### Band gaps, crystals that contain phosphorus

Listed below are 11 crystals that contain phosphorus. Their band gaps were calculated in GPAW with WC. The structures used had been relaxed with PBEsol. The mean atomic mass is not calculated but taken from the formula.

```
crystal     structure  band gap (eV)  mean atomic mass (u)
Sr3P2           P-3m1          0.562                    65
B4AsPN2            P1          0.000                    22
BP           wurtzite          0.992                    21
SrZn2P2         P-3m1          0.728                    56
Cd2PI            P3m1          0.000                    96
Al2PN            P3m1          0.000                    25
Al6AsP5            Pm          1.260                    33
Cs2Ni3P2I2       Fmm2          1.266                    84
Mn2P            P-62m          0.000                    47
MgVPBr           Pmm2          0.000                    47
Al3SbP2          P3m1          0.180                    44
```

In this table, band gap does not follow mean atomic mass in any clear way.